Table of formation energy, heat capacity at 300 K and shear modulus: crystals of space group Fm-3m

Below are the formation energy, heat capacity at 300 K and shear modulus for 7 crystals of space group Fm-3m. All values are my own calculations, done with PBEsol in VASP 6.6.1.

```
crystal    formation energy (eV/atom)  isobaric heat capacity at 300 K (J/(K·mol of atoms))  shear modulus (GPa)
Ta3V                             0.05                                                 25.30                   57
Ba3Sr                            0.00                                                 26.14                    6
Ta3W                            -0.04                                                 24.99                   76
NbW3                            -0.07                                                 23.87                  130
NbVIr6                          -0.55                                                 24.34                  231
La6AlInN2                       -0.88                                                 24.21                   45
RbKMg2F6                        -3.30                                                 22.29                   47
```

As a rule in this table, a higher formation energy goes together with a higher heat capacity at 300 K. I note Ta3V against Ba3Sr as an exception: the formation energy is 0.05 eV/atom vs. 0.00 eV/atom, so the formation energy of Ta3V is higher, while its heat capacity at 300 K, 25.30 J/(K·mol of atoms), is lower than the 26.14 J/(K·mol of atoms) I get for Ba3Sr. Ba3Sr has the highest heat capacity at 300 K in the table, 26.14 J/(K·mol of atoms), and RbKMg2F6 has the lowest heat capacity at 300 K, 22.29 J/(K·mol of atoms).